Take 19 crystals that contain arsenic. Their mean nearest-neighbour distances, as listed below, were obtained from PBE calculations in GPAW. The mean atomic mass is given by the composition. The calculations do not produce it.

```
crystal,structure,mean atomic mass (u),mean nearest-neighbour distance (Å)
Al4AsPN2,Amm2,30,2.084
LiAs,NiAs type,41,2.526
Al4As3P,Pm,45,2.445
Al7Ga2As6P3,Cm,48,2.434
AlGa2AsP2,P3m1,51,2.414
Al5GaAs6,P31m,55,2.482
Nb3AsP2,Cm,69,2.551
AlGa4In3As8,Pm,78,2.532
NaSn2As2,R-3m,82,2.798
ZrAs,NiAs type,83,2.759
In2AsP,P3m1,84,2.610
In2AsP,P2_13,84,2.593
AlIn3SbAs2P,Amm2,84,2.558
In4SbAsP2,P-42m,90,2.645
AgAs,NiAs type,91,2.755
In8As7P,R3,92,2.631
In6SbAs4P,R3,95,2.652
Sb7As,R3m,116,2.845
Tl3AsSe4,I-43m,125,2.707
```

The mean atomic mass and the mean nearest-neighbour distance tend to move together. A higher mean atomic mass usually comes with a larger mean nearest-neighbour distance. There can be exceptions. Not every pair follows this. For In8As7P, the mean atomic mass is 92 u, above the 82 u of NaSn2As2. But the mean nearest-neighbour distance of In8As7P is 2.631 Å, which is smaller than the 2.798 Å of NaSn2As2. Sb7As has the largest mean nearest-neighbour distance here, 2.845 Å. Al4AsPN2 has the smallest, 2.084 Å. We should keep in mind that not all of these crystals may be makeable. Calculations of this kind cannot show that. Some exist only on paper.